Table of density and band gap for crystals that contain sulfur

The table lists the density and band gap of 13 crystals that contain sulfur, calculated with PBE in GPAW.

```
crystal        structure  density (g/cm³)  band gap (eV)
LiCo2S4           spinel             3.75            0.0
AlInS3               R3c             3.97            1.4
ZnGeS3               R3c             4.14            0.0
LiCu3Ru2S6          C2/m             4.25            0.0
TiCrFe2S4           P2/m             4.84            0.0
RbCu4S3           P4/mmm             4.85            0.0
ZrSbS2              Pmm2             5.14            0.0
Ge3TeSeS            P3m1             5.27            0.4
Cu2S        antifluorite             6.03            0.0
Ag2S        antifluorite             6.77            0.0
Nb2Mo2Se5S            Pm             6.87            0.0
Nb2InCoS2             Pm             7.05            0.0
PtTeS              F-43m             7.61            0.6
```

For these crystals, the density does not follow the band gap in any clear way. Looking at the density column, the highest value belongs to PtTeS (7.61 g/cm³) and the lowest to LiCo2S4 (3.75 g/cm³). These results say nothing about whether every crystal listed can actually be made. Some are known only on paper.